A comparison of work function and density of states near the Fermi level for films with (100) faces

Using RPBE in VASP, the work function and density of states near the Fermi level were calculated for 9 films with (100) faces, and these values make up the table below. All calculations were done on structures that had previously been relaxed with PBE.

| crystal | crystal structure | film | work function (eV) | DOS within 0.2 eV of the Fermi level (states/eV per atom) |
|---|---|---|---|---|
| Zr4CoAu(100) | I422 | 13.3 Å | 3.0 | 1.3 |
| Y3Ag2(100) | P4/mbm | 12.5 Å | 3.3 | 1.2 |
| TiAl2(100) | Cmmm | 5.9 Å | 4.1 | 0.7 |
| MgMnGe(100) | P4/nmm | 9.7 Å | 4.1 | 0.8 |
| V2Ga5(100) | P4/mbm | 13.5 Å | 4.2 | 0.7 |
| TiSi2(100) | Cmcm | 7.1 Å | 4.2 | 0.6 |
| TiNiSiGe(100) | Pmn2_1 | 5.8 Å | 4.3 | 0.8 |
| NiPtSi2(100) | Pmn2_1 | 5.3 Å | 4.6 | 0.5 |
| Rh5Ir(100) | C2/m | 19.9 Å | 4.9 | 1.4 |

The density of states near the Fermi level does not follow the work function in any obvious pattern across this set of crystals. At 1.4 states/eV per atom, the density of states near the Fermi level of Rh5Ir(100) is the highest in the table, whereas NiPtSi2(100) has the lowest density of states near the Fermi level, with 0.5 states/eV per atom. Taking only the 3 crystals that contain silicon, the mean density of states near the Fermi level is 0.6 states/eV per atom, while for the remaining crystals it is 1.0 states/eV per atom.